## Calculated electronic permittivity, birefringence and minimum optical phonon frequency of crystals that contain oxygen

These are my PBE+D3(BJ) results from the unnamed code for 6 crystals that contain oxygen, listing the electronic permittivity, birefringence and minimum optical phonon frequency of each.

| crystal | electronic relative permittivity | birefringence, extraordinary less ordinary index | min. optical phonon at Γ (cm⁻¹) |
|---|---|---|---|
| AgBiO2 (R-3m) | 6.525 | −0.2791 | 44 |
| AlCuO2 (R-3m) | 5.646 | −0.3415 | 150 |
| KNbO3 (P4mm) | 5.574 | −0.2614 | −122 |
| CdH2O2 (P-3m1) | 3.538 | −0.2069 | 228 |
| Al2O3 (R-3) | 3.150 | −0.0424 | 272 |
| LiHO (P4/nmm) | 2.351 | −0.0409 | 286 |

In general, the electronic permittivity goes down as the birefringence goes up. Where the birefringence is higher, the electronic permittivity tends to be lower. It doesn't hold for every pair. For AgBiO2 I get a birefringence of -0.2791 and an electronic permittivity of 6.525, for AlCuO2 a birefringence of -0.3415 and an electronic permittivity of 5.646, so AgBiO2 has the higher birefringence but its electronic permittivity is higher.

The negative values in the phonon table are imaginary frequencies, written with a minus sign by convention. They tell me the structure is unstable in this form.